### Bulk moduli of crystals with the cubic perovskite structure

The table below collects the bulk moduli for 8 crystals with the cubic perovskite structure, computed with r2SCAN+SOC in the unnamed plane-wave code. Keep in mind that the mean atomic mass is not an output of the calculations, because the formula fixes it.

| crystal | mean atomic mass (u) | bulk modulus (GPa) |
|---|---|---|
| CsPbBr3 | 116.0 | 21 |
| CsHgBr3 | 114.6 | 28 |
| CsHgCl3 | 88.0 | 34 |
| TlCdF3 | 74.8 | 70 |
| CsCdF3 | 60.5 | 65 |
| BaZrO3 | 55.3 | 163 |
| CsCaF3 | 46.0 | 55 |
| LaAlO3 | 42.8 | 212 |

If we look down the bulk modulus column, LaAlO3 has the highest bulk modulus, 212 GPa, while CsPbBr3 has the lowest bulk modulus, 21 GPa. As a rough rule in this table, a higher bulk modulus goes along with a lower mean atomic mass, with some exceptions.

Take TlCdF3 and CsCaF3, though. The bulk modulus of TlCdF3 is higher, 70 GPa to 55 GPa, but its mean atomic mass, at 74.8 u, is higher than the 46.0 u of CsCaF3. Averaging the bulk modulus over the 5 crystals that contain caesium gives 41 GPa. Over the others it gives 148 GPa.